Exercise: volume per atom, transverse speed of sound and shear modulus for crystals that contain bismuth

The table holds calculated volume per atom, transverse speed of sound and shear modulus for 7 crystals that contain bismuth. The method was r2SCAN, and the program was the unnamed code. The mean atomic mass needs no calculation of the crystal. The formula is enough.

```
crystal                volume per atom (Å³)  transverse speed of sound (km/s)  mean atomic mass (u)  shear modulus (GPa)
Ba2SrCaLi4Bi4 (C2/m)                 30.432                               2.0                105.50                   24
Li2In4Bi2SeS3 (C2)                   27.994                               1.7                 88.86                   16
Al2GaBiAs2 (P3m1)                    25.753                               2.6                 80.42                   35
DyPtBi (half-Heusler)                25.241                               1.9                188.85                   44
YSc3Pt4Bi4 (P-43m)                   23.356                               2.1                153.33                   47
YNiBi (half-Heusler)                 22.355                               2.5                118.86                   55
Gd4BiSbO4 (P4/mmm)                   20.563                               2.0                102.37                   35
```

The shear modulus and the volume per atom mostly move in opposite ways. A crystal with a higher shear modulus usually has a smaller volume per atom. The trend fails for YSc3Pt4Bi4 and Gd4BiSbO4. Their shear modulus values are 47 GPa and 35 GPa. Their volume per atom values are 23.356 Å³ and 20.563 Å³. The volume per atom of YSc3Pt4Bi4 is larger, although its shear modulus is higher. Of all the crystals, YNiBi has the highest shear modulus. It is 55 GPa. At the other end stands Li2In4Bi2SeS3, with 16 GPa.